### Results for crystals of four elements: maximum zone-centre phonon frequency without LO shift and elastic constant C11

For 10 crystals of four elements, the table gives the maximum zone-centre phonon frequency without LO shift and elastic constant C11 calculated with PET-OMAD-S in UPET 0.3.1. As with all such calculations, the results say nothing about whether every crystal here can be made, and some are only on paper.

| crystal | structure | max. phonon at Γ, no LO shift (cm⁻¹) | C11 (GPa) |
|---|---|---|---|
| SrCuAgGe2 | I-4m2 | 219.45 | 127 |
| Mg2ZnCd4Se7 | R3m | 305.71 | 74 |
| Mg4PbSe2S3 | I4mm | 341.82 | 115 |
| Ca2TiGeP4 | I-4 | 401.14 | 119 |
| Ba2LaSbS6 | Fm-3m | 402.04 | 116 |
| YGaBiN3 | P3m1 | 569.40 | 168 |
| Al2GaSbN4 | P-42m | 576.11 | 192 |
| Zn2GeSnO6 | R3 | 689.47 | 346 |
| Ta2V2SiC3 | R3m | 691.58 | 362 |
| GaInBP3 | P3m1 | 705.42 | 130 |

- Elastic constant C11 ranges from 74 GPa for Mg2ZnCd4Se7 to 362 GPa for Ta2V2SiC3.
- Crystals with a higher maximum zone-centre phonon frequency without LO shift mostly have a higher elastic constant C11 as well.
- One exception is Mg4PbSe2S3: its maximum zone-centre phonon frequency without LO shift is higher than that of SrCuAgGe2 (341.82 cm⁻¹ against 219.45 cm⁻¹), yet its elastic constant C11 is lower (115 GPa against 127 GPa).
- Similarly, the maximum zone-centre phonon frequency without LO shift of GaInBP3 (705.42 cm⁻¹) is higher than that of Al2GaSbN4 (576.11 cm⁻¹), and yet the elastic constant C11 of GaInBP3, 130 GPa, is lower than the 192 GPa of Al2GaSbN4.